Computed density, volume per atom and Fermi velocity across crystals that contain niobium

The table lists the density, volume per atom and Fermi velocity of 10 crystals that contain niobium. All values were calculated with MS-PBEl in VASP.

| crystal | density (g/cm³) | volume per atom (Å³) | mean Fermi velocity (×10⁵ m/s) |
|---|---|---|---|
| NbAlN2 (P3m1) | 5.10 | 12.04 | 3.113 |
| NbS (P6_3/mmc) | 5.52 | 18.79 | 3.681 |
| NbVN2 (P3m1) | 6.00 | 11.90 | 2.872 |
| NbGaN2 (P3m1) | 6.31 | 12.55 | 3.908 |
| NbS (rock salt) | 6.52 | 15.92 | 7.242 |
| NbS (I4_1md) | 6.70 | 15.48 | 4.779 |
| NbS (NiAs type) | 6.71 | 15.46 | 5.521 |
| NbB2 (P6/mmm) | 6.87 | 9.22 | 8.489 |
| Nb2GaC (R-3m) | 7.63 | 14.56 | 4.913 |
| NbAu2 (P6/mmm) | 15.98 | 16.86 | 6.651 |

In most cases, where the density is higher, the Fermi velocity is higher. Not all pairs follow the trend. Nb2GaC has a higher density than NbS (rock salt) (7.63 g/cm³ vs. 6.52 g/cm³). Its Fermi velocity is lower, though: 4.913 ×10⁵ m/s vs. 7.242 ×10⁵ m/s. The Fermi velocity is highest for NbB2 and lowest for NbVN2. The two values are 8.489 ×10⁵ m/s and 2.872 ×10⁵ m/s.